**Crystals that contain indium: Poisson's ratio, shear modulus, band gap and bulk modulus**

Below are 6 crystals that contain indium with their Poisson's ratio, shear modulus, band gap and bulk modulus. All values were calculated with optB88-vdW using SIESTA.

| crystal | structure | Poisson's ratio | shear modulus (GPa) | band gap (eV) | bulk modulus (GPa) |
|---|---|---|---|---|---|
| In4Sb3P | P-43m | 0.29 | 20 | 0.00 | 42 |
| GaInSbP | R3m | 0.26 | 29 | 0.00 | 51 |
| InCuCl4 | C2/m | 0.36 | 8 | 0.42 | 25 |
| InBSbP | R3m | 0.24 | 43 | 0.55 | 68 |
| InAlN2 | P-4m2 | 0.29 | 74 | 1.15 | 149 |
| Al3InN4 | P-43m | 0.26 | 96 | 2.55 | 167 |

Where the bulk modulus is higher, the band gap is mostly larger too. The tendency fails for GaInSbP and InCuCl4. Although GaInSbP has the higher bulk modulus (51 GPa against 25 GPa), its band gap is smaller (0.00 eV against 0.42 eV). The 3 crystals that contain phosphorus have a mean band gap of 0.18 eV, the others one of 1.37 eV.